### Band gap and volume per atom of crystals of space group P2_1/c

What follows is a table of 16 crystals of space group P2_1/c together with their band gap and volume per atom, each value calculated with r2SCAN+D3(BJ) in the unnamed code.

| crystal | band gap (eV) | volume per atom (Å³) |
|---|---|---|
| C5Cl4 | 2.3 | 18.07 |
| CaH6C2 | 3.7 | 8.98 |
| H2C3S2 | 1.4 | 13.55 |
| Li2SO4 | 7.0 | 11.36 |
| ZnH10C10N2Cl4 | 2.5 | 12.20 |
| Na2Be2O3 | 5.3 | 8.77 |
| ZnH10C10I4N2 | 1.4 | 15.82 |
| C5Br4 | 2.1 | 21.36 |
| TeH4CN2 | 3.5 | 14.34 |
| H4C5 | 3.2 | 9.16 |
| AuO | 0.3 | 14.47 |
| NbCl5 | 2.4 | 29.13 |
| C5F4 | 3.3 | 12.01 |
| H3C4O | 2.9 | 9.94 |
| H3C4S | 2.7 | 11.43 |
| HgH6C2 | 4.6 | 10.48 |

In general, a larger volume per atom goes along with a smaller band gap in these crystals, with some exceptions. The comparison between TeH4CN2 and H3C4S departs from this pattern, since TeH4CN2 has the larger volume per atom, 14.34 Å³ against 11.43 Å³, while its band gap is larger, 3.5 eV against 2.7 eV. Looking at the band gap column, Li2SO4 stands at the top with 7.0 eV, whereas AuO, at 0.3 eV, has the smallest band gap of the table.